The table below lists the gap between filled and empty levels and maximum atomic spin moment of 10 point defects in crystals that contain oxygen. All values were calculated with PBE0 in the unnamed plane-wave code. The geometries used here come from an earlier relaxation with r2SCAN, not with the method that produced the tabulated values.

| crystal | crystal structure | defect | gap between filled and empty levels (eV) | max. spin moment of an atom (μB) |
|---|---|---|---|---|
| YAlO3 | R32 | Al vacancy, cell of 39 atoms | 1.4 | 0.54 |
| Sr2ZrTiO6 | I4/m | Zr-on-Sr antisite, cell of 40 atoms | 1.8 | 0.65 |
| ScAlO3 | R3c | 12.5% Pb | 2.0 | 0.15 |
| InBO3 | R-3c | In vacancy, cell of 39 atoms | 0.0 | 0.25 |
| Li6BrClO2 | P4/mmm | Mg-doped, cell of 30 atoms | 1.8 | 0.04 |
| Li4Nb3Mn3Te2O16 | Cm | Li vacancy (site 2 of 4), cell of 27 atoms | 2.8 | 4.19 |
| LuYTa2O8 | C2 | 6.25% N | 3.1 | 0.60 |
| NaTi2BiO6 | R3 | Na-on-Ti antisite (6-fold site), cell of 30 atoms | 1.5 | 0.33 |
| YScSi2O7 | C2 | Sb-doped, cell of 33 atoms | 2.7 | 0.22 |
| SiGeO4 | C2 | 12.5% Al | 1.4 | 0.31 |

The maximum atomic spin moment spans a range from 0.04 μB for Mg-doped Li6BrClO2 up to 4.19 μB for the Li vacancy in Li4Nb3Mn3Te2O16, which mark the smallest and largest values in the set. Within this table, the maximum atomic spin moment and the gap between filled and empty levels look unrelated.